## Log entry, crystals that contain tungsten: mean nearest-neighbour distance, Fermi velocity and formation energy

For this entry we calculated the mean nearest-neighbour distance, Fermi velocity and formation energy of 12 crystals that contain tungsten, using PBE as implemented in VASP. We list the mean atomic mass for reference only, since it comes from the formula and not from the calculations.

```
crystal,mean nearest-neighbour distance (Å),mean atomic mass (u),mean Fermi velocity (×10⁵ m/s),formation energy (eV/atom)
NiIrW2 (Pmm2),2.69,154.65,4.212,-0.13
TiW3 (P2/m),2.72,149.85,3.943,-0.06
RhW (CsCl type),2.71,143.38,3.912,0.38
TaWN (P3m1),2.15,126.27,6.007,-0.32
MnWSb2 (P-3m1),2.74,120.57,1.747,0.39
CrWSb2 (P-3m1),2.75,119.84,2.576,0.44
WN (I4/mmm),2.09,98.92,3.583,-0.09
WMoN2 (P-3m1),2.19,76.95,7.196,-0.31
NbWCN (P3m1),2.19,75.69,3.811,-0.41
NbWC2 (Pmm2),2.22,75.19,3.612,-0.18
MnAl2W (P4/mmm),2.73,73.19,3.558,-0.07
Al3W (I4/mmm),2.71,66.20,3.845,-0.10
```

Of all the entries, CrWSb2 has the highest formation energy, at 0.44 eV/atom, and NbWCN has the lowest, at -0.41 eV/atom. If you sort by formation energy, you will see the mean nearest-neighbour distance climb along with it for most of the crystals, though not for every one. Take WN (formation energy -0.09 eV/atom, mean nearest-neighbour distance 2.09 Å) and NbWC2 (formation energy -0.18 eV/atom, mean nearest-neighbour distance 2.22 Å). The first has the higher formation energy, but its mean nearest-neighbour distance is smaller, which goes against the trend. The mean formation energy is -0.28 eV/atom among the 4 crystals that contain nitrogen and 0.08 eV/atom among the rest.